**Volume per atom, formation energy and density in crystals of space group C2/m, calculated values**

For 9 crystals of space group C2/m, the table gives the volume per atom, formation energy and density as calculated with SevenNet-0 using SevenNet.

\begin{tabular}{lrrr}
\hline
crystal & volume per atom (Å³) & formation energy (eV/atom) & density (g/cm³) \\
\hline
MgZrO3 & 13.5 & -2.913 & 4.024 \\
Sc4AlN5 & 10.9 & -1.774 & 4.221 \\
Ca2ScRuO6 & 12.3 & -2.494 & 4.341 \\
Sc6InBiN8 & 12.2 & -1.323 & 6.016 \\
Si2GePbO8 & 9.9 & -1.803 & 6.457 \\
ZrHfTi2O8 & 10.4 & -3.128 & 6.543 \\
FeNi3 & 10.9 & -0.037 & 8.851 \\
Hf2Ta3C5 & 11.7 & -0.825 & 13.655 \\
TaNbRe2 & 16.5 & -0.194 & 16.267 \\
\hline
\end{tabular}

Across these crystals, the formation energy gives no clear guide to the volume per atom. TaNbRe2 has the largest volume per atom in the table (16.5 Å³). The smallest belongs to Si2GePbO8 (9.9 Å³).